For 10 crystals that contain titanium I computed the mean nearest-neighbour distance and density with PBE in VASP, and the results are collected in the table below. The mean atomic mass in the table is not a calculated result but follows directly from the formula.

| crystal | structure | mean nearest-neighbour distance (Å) | mean atomic mass (u) | density (g/cm³) |
|---|---|---|---|---|
| TiTa2C3 | I4/mmm | 2.18 | 74.30 | 11.30 |
| Ti4AlMo2Sn | R-3m | 2.73 | 66.13 | 6.61 |
| Hf2Ti2CN3 | Cm | 2.19 | 63.34 | 9.67 |
| TiAlNiRh | P4mm | 2.58 | 59.11 | 7.19 |
| HfTiS4 | P2_1/m | 2.49 | 59.10 | 5.16 |
| Sr3Ti2PbO9 | P4/mmm | 2.15 | 47.32 | 5.86 |
| TiTaNbAl9 | Fmm2 | 2.71 | 47.05 | 4.90 |
| TiSi2 | fluorite | 2.57 | 34.68 | 3.29 |
| TiZnO3 | R3c | 1.90 | 32.25 | 5.03 |
| Li4Ti2SiGeO10 | P-4m2 | 1.80 | 21.34 | 3.27 |

As a rough rule in this table, the mean atomic mass is higher for crystals whose density is higher, although not every pair follows it. The trend breaks for Hf2Ti2CN3 relative to Ti4AlMo2Sn, where a higher density (9.67 g/cm³ rather than 6.61 g/cm³) comes with a mean atomic mass that is lower, namely 63.34 u rather than 66.13 u. Although its atoms are heavier, Ti4AlMo2Sn is the less dense of the two because they take up more room, with a volume per atom of 16.6 Å³ against 10.9 Å³ for Hf2Ti2CN3. Since density is mean atomic mass divided by volume per atom, the larger volume accounts for it. TiTa2C3 has the highest density in the table at 11.30 g/cm³, while Li4Ti2SiGeO10 has the lowest at 3.27 g/cm³.